Films with (100) faces: ionisation energy and mean nearest-neighbour distance

The table lists the ionisation energy and mean nearest-neighbour distance of 8 films with (100) faces, calculated with PBE in Quantum ESPRESSO.

| crystal | crystal structure | film | ionisation energy (eV) | mean nearest-neighbour distance (Å) |
|---|---|---|---|---|
| GeSnO4(100) | Pmn2_1 | 9.3 Å | 6.7 | 1.9041 |
| Sr2MgB2O6(100) | C2/m | 12.0 Å | 4.4 | 1.6701 |
| ZrHfO4(100) | Pmmn | 5.4 Å | 4.9 | 2.0676 |
| SnO2(100) | rutile | 4.8 Å | 8.0 | 2.0323 |
| HfGeO4(100) | Cmmm | 6.6 Å | 8.0 | 1.8903 |
| TiO2(100) | C2/m | 11.8 Å | 7.5 | 1.8448 |
| GeO2(100) | rutile | 11.2 Å | 8.3 | 1.8753 |
| SiO2(100) | C222_1 | 8.8 Å | 7.2 | 1.6048 |

ZrHfO4(100) shows the largest mean nearest-neighbour distance, 2.0676 Å, while SiO2(100) shows the smallest mean nearest-neighbour distance, 1.6048 Å. The mean nearest-neighbour distance varies without clear dependence on the ionisation energy in this table.